## Crystals of two elements, with calculated density, band gap and effective electron mass

The table below gives density, band gap and effective electron mass for 14 crystals of two elements, calculated with PBE+D3(BJ) using ABINIT.

| crystal | density (g/cm³) | band gap (eV) | electron mass (mₑ) |
|---|---|---|---|
| SnC7 (P-43m) | 5.24 | 1.4 | 0.50 |
| SrSe (rock salt) | 4.63 | 2.2 | 0.38 |
| GeC7 (P-43m) | 4.57 | 2.4 | 0.44 |
| Se2S (C2) | 4.41 | 0.9 | 0.20 |
| BeSe (wurtzite) | 4.38 | 3.2 | 0.39 |
| GeC (P6_3/mmc) | 3.97 | 1.0 | 0.49 |
| MgO (rock salt) | 3.60 | 4.8 | 0.35 |
| SiC7 (P-43m) | 3.41 | 2.7 | 0.42 |
| BeO (wurtzite) | 3.04 | 7.7 | 0.60 |
| BP (wurtzite) | 3.04 | 1.0 | 0.35 |
| KBr (rock salt) | 2.79 | 4.5 | 0.38 |
| CaS (rock salt) | 2.68 | 2.3 | 0.41 |
| BeS (wurtzite) | 2.44 | 3.6 | 0.42 |
| SiC (P6_3/mmc) | 2.10 | 1.0 | 0.42 |

Within this set, there is no clear link between band gap and density. Down one group of the periodic table, with everything else unchanged, the density does not follow a single direction: BeO 3.04 g/cm³, BeS 2.44 g/cm³, BeSe 4.38 g/cm³.